Computed ionisation energy and electron affinity for a set of sheets that contain tellurium

This table contains 18 sheets that contain tellurium. Their ionisation energy and electron affinity were not taken from experiment but calculated with HSE06 in VASP 6.6.1. The crystal structures used here had been relaxed beforehand with PBE.

| crystal | ionisation energy (eV) | electron affinity (eV) |
|---|---|---|
| Bi4TeS5 | 6.74 | 5.1 |
| La2MnTe2Se2 | 6.58 | 4.3 |
| Bi4Sb2Te3Se6 | 6.07 | 4.8 |
| Mg2SnTeSe6 | 5.97 | 4.4 |
| Bi2Te3 | 5.82 | 4.4 |
| MnBi2Te2Se2 | 5.80 | 4.4 |
| Bi4Te3O3 | 5.63 | 4.6 |
| ScBiSb2Te4Se2 | 5.59 | 4.2 |
| GeBi2Te4 | 5.57 | 4.2 |
| MnSb2Te2Se2 | 5.42 | 4.4 |
| TiMoTe2Se2 | 5.42 | 5.0 |
| GeBiSbTe4 | 5.39 | 4.1 |
| MoTeSe | 5.38 | 3.8 |
| GeSb2Te4 | 5.25 | 4.1 |
| WTeSe | 5.18 | 3.5 |
| PtTe2 | 5.14 | 4.0 |
| WMoTe4 | 5.10 | 3.6 |
| WTe2 | 5.03 | 3.5 |

A tendency is seen for the ionisation energy to be higher where the electron affinity is larger. Against this tendency, the ionisation energy of TiMoTe2Se2 (5.42 eV) is lower than that of La2MnTe2Se2 (6.58 eV), even though the electron affinity of TiMoTe2Se2 (5.0 eV) is larger than that of La2MnTe2Se2 (4.3 eV). The average electron affinity differs between the 3 crystals that contain tungsten (3.5 eV) and the rest of the table (4.4 eV).